For 6 crystals of space group Amm2 that contain antimony, the table gives the lattice parameter a and formation energy as calculated with vdW-DF-C09 in SIESTA 5.4.2. Unlike the other columns, the mean atomic mass is fixed by the formula alone.

<table>
<tr><th>crystal</th><th>a (Å)</th><th>mean atomic mass (u)</th><th>formation energy (eV/atom)</th></tr>
<tr><td>Ga4SbAs3</td><td>4.123</td><td>78</td><td>-0.24</td></tr>
<tr><td>Al4SbAs3</td><td>4.125</td><td>57</td><td>-0.38</td></tr>
<tr><td>AlGaIn2Sb4</td><td>4.506</td><td>102</td><td>-0.07</td></tr>
<tr><td>In4SbAs3</td><td>4.406</td><td>101</td><td>-0.13</td></tr>
<tr><td>In2Cu3Sb</td><td>4.181</td><td>90</td><td>0.19</td></tr>
<tr><td>Y3Sc3FeSb2</td><td>4.006</td><td>78</td><td>-0.63</td></tr>
</table>

The lattice parameter a ranges from 4.006 Å for Y3Sc3FeSb2 to 4.506 Å for AlGaIn2Sb4. A larger lattice parameter a mostly goes with a higher mean atomic mass. A counterexample is Al4SbAs3, whose lattice parameter a of 4.125 Å is larger than the 4.006 Å of Y3Sc3FeSb2, while its mean atomic mass, 57 u, is lower than the 78 u found for Y3Sc3FeSb2. Averaged over the 3 crystals that contain indium, the lattice parameter a is 4.364 Å, against 4.085 Å for the rest. Ga4SbAs3 and Al4SbAs3 have nearly the same lattice parameter a, 4.123 Å and 4.125 Å, but clearly different values of mean atomic mass, 78 u and 57 u.